## Band gaps of crystals that contain hydrogen

For 10 crystals that contain hydrogen we have calculated the band gaps with LAK, using VASP 6.6.1, and the results are collected in the following table. The geometry of each crystal comes from an earlier relaxation with PBE, which is a different method from the one used here. One column stands apart: the mean atomic mass is fixed by the formula and is not a result of the calculations.

```
crystal        structure  mean atomic mass (u)  band gap (eV)
KInBP2HO9            P-1                    25          4.845
RbInBP2HO9           P-1                    28          4.815
Li2HIO              Pnma                    32          4.803
K2PtH6             Fm-3m                    31          4.260
InHClF              Pmmm                    43          0.914
Ru2PbAs2H2O10       C2/m                    42          0.775
LiFeH4              Cmmm                    11          0.000
ZrVH4               R-3m                    24          0.000
ZrTiH2              Pmmm                    35          0.000
ZrHfV2H8            R-3m                    32          0.000
```

For the crystals at hand, the band gap does not follow the mean atomic mass in any recognisable way. If we separate the 4 crystals that contain oxygen from the rest, the mean band gap is 3.809 eV in the first group and 0.862 eV in the second.